The 16 antimony-doped crystals in the following table were each treated with rev-vdW-DF2 in VASP 6.6.1, and the table shows the calculated change in volume per atom and distance to the site's neighbours.

```json
[
  {"crystal": "PbS", "crystal structure": "P6_3mc", "defect": "Sb-doped, cell of 36 atoms", "change in volume (%)": 0.2, "mean distance to neighbours (Å)": 3.0923},
  {"crystal": "HfTe2", "crystal structure": "CdI2 type", "defect": "Sb-doped, cell of 27 atoms", "change in volume (%)": 2.2, "mean distance to neighbours (Å)": 3.0090},
  {"crystal": "TiMoTe4", "crystal structure": "P-6m2", "defect": "Sb-doped, cell of 24 atoms", "change in volume (%)": 4.2, "mean distance to neighbours (Å)": 2.9650},
  {"crystal": "Ge2As2Te5", "crystal structure": "P-3m1", "defect": "Sb-doped, cell of 36 atoms", "change in volume (%)": -1.4, "mean distance to neighbours (Å)": 2.8927},
  {"crystal": "Mo4Te5Se3", "crystal structure": "P3m1", "defect": "Sb-doped, cell of 36 atoms", "change in volume (%)": 2.4, "mean distance to neighbours (Å)": 2.8741},
  {"crystal": "Mo4Te7S", "crystal structure": "P3m1", "defect": "Sb-doped, cell of 36 atoms", "change in volume (%)": 3.0, "mean distance to neighbours (Å)": 2.8614},
  {"crystal": "WMoSeS3", "crystal structure": "R3m", "defect": "Sb-doped, −1.5% biaxial strain in the (0001) plane, cell of 24 atoms", "change in volume (%)": 1.7, "mean distance to neighbours (Å)": 2.7968},
  {"crystal": "W2Se3S", "crystal structure": "P3m1", "defect": "Sb-doped, cell of 24 atoms", "change in volume (%)": 1.4, "mean distance to neighbours (Å)": 2.7847},
  {"crystal": "WTeSe", "crystal structure": "Pnnm", "defect": "Sb-doped, cell of 24 atoms", "change in volume (%)": -0.5, "mean distance to neighbours (Å)": 2.7822},
  {"crystal": "Mo2Te3Se", "crystal structure": "P-6m2", "defect": "Sb-doped, cell of 36 atoms", "change in volume (%)": 0.2, "mean distance to neighbours (Å)": 2.7789},
  {"crystal": "MoSeS", "crystal structure": "P-3m1", "defect": "Sb-doped, cell of 36 atoms", "change in volume (%)": 1.3, "mean distance to neighbours (Å)": 2.7721},
  {"crystal": "GeSn2Se6", "crystal structure": "P-3m1", "defect": "Sb-doped, cell of 36 atoms", "change in volume (%)": 0.7, "mean distance to neighbours (Å)": 2.7606},
  {"crystal": "W4TeSe7", "crystal structure": "P3m1", "defect": "Sb-doped, cell of 36 atoms", "change in volume (%)": 0.5, "mean distance to neighbours (Å)": 2.7550},
  {"crystal": "Mo4Te5S3", "crystal structure": "Cm", "defect": "Sb-doped, cell of 24 atoms", "change in volume (%)": 0.2, "mean distance to neighbours (Å)": 2.7496},
  {"crystal": "Se", "crystal structure": "P3_121", "defect": "Sb-doped, cell of 27 atoms", "change in volume (%)": -0.4, "mean distance to neighbours (Å)": 2.6665},
  {"crystal": "TaMoTe2S2", "crystal structure": "P-6m2", "defect": "Sb-doped, cell of 24 atoms", "change in volume (%)": 5.8, "mean distance to neighbours (Å)": 2.6534}
]
```

The distance to the site's neighbours ranges from 2.6534 Å for Sb-doped TaMoTe2S2 to 3.0923 Å for Sb-doped PbS. For this set of crystals, the change in volume per atom neither rises nor falls consistently with the distance to the site's neighbours.

Averaged over the 9 crystals that contain selenium, the distance to the site's neighbours is 2.7745 Å. The remaining crystals average 2.8891 Å. A similar distance to the site's neighbours does not imply a similar change in volume per atom. For Sb-doped Se and Sb-doped TaMoTe2S2 the distances to the site's neighbours are 2.6665 Å and 2.6534 Å, whereas the changes in volume per atom are −0.4 % and 5.8 %.